### Volume per atom and elastic constant C13 of crystals of four elements

The following table collects calculated volume per atom and elastic constant C13 for 8 crystals of four elements. We obtain them with PBEsol in SIESTA 5.4.2. The formula alone fixes the mean atomic mass, so this column does not depend on the calculations.

```
crystal,structure,volume per atom (Å³),C13 (GPa),mean atomic mass (u)
BaNa4S2Cl2,P4/mmm,29.51,17,40.5
Ca6SiGeO2,P4/mmm,20.41,26,37.3
Sr2H2BrCl,P4mm,20.03,30,48.8
ZnCd3Te2Se2,P3m1,29.93,36,102.0
NaMg2AlSe4,I-42m,26.48,37,51.8
ZnPdPb2O6,R3,12.60,74,68.2
Mg2ZnCdO4,P4/mmm,10.72,99,36.3
Sc2AlGaO6,R3,10.25,107,28.3
```

The lowest elastic constant C13 belongs to BaNa4S2Cl2 (17 GPa), the highest elastic constant C13 to Sc2AlGaO6 (107 GPa). In most cases, a crystal with a higher elastic constant C13 shows a smaller volume per atom. The tendency does not hold for ZnCd3Te2Se2 and Ca6SiGeO2. Although ZnCd3Te2Se2 has a higher elastic constant C13 (36 GPa against 26 GPa), its volume per atom is larger than that of Ca6SiGeO2 (29.93 Å³ against 20.41 Å³).